Here are 6 crystals of four elements. The columns show density and mean nearest-neighbour distance. These are calculated values. The method is PBE+D4, and the program is the unnamed code. The mean atomic mass comes straight from the chemical formula. It is not part of the calculations.

| crystal | structure | mean atomic mass (u) | density (g/cm³) | mean nearest-neighbour distance (Å) |
|---|---|---|---|---|
| In4TeSe2S | P3m1 | 97.1 | 5.38 | 2.6786 |
| Ba2Al4AsP3 | P2_1 | 55.0 | 3.82 | 2.5686 |
| CsNaH2O2 | Pm | 31.7 | 2.77 | 1.5174 |
| NaCuH2O2 | C2 | 20.1 | 2.94 | 1.3480 |
| AlIn2BN4 | I-4 | 40.4 | 6.00 | 1.7876 |
| RbNaH2O2 | Pm | 23.7 | 2.37 | 1.4991 |

There is a trend here. Where the mean nearest-neighbour distance is larger, the density is mostly higher as well. In4TeSe2S and AlIn2BN4 break this trend. In4TeSe2S has the larger mean nearest-neighbour distance of the two, 2.6786 Å against 1.7876 Å. Yet its density is lower: 5.38 g/cm³ against 6.00 g/cm³.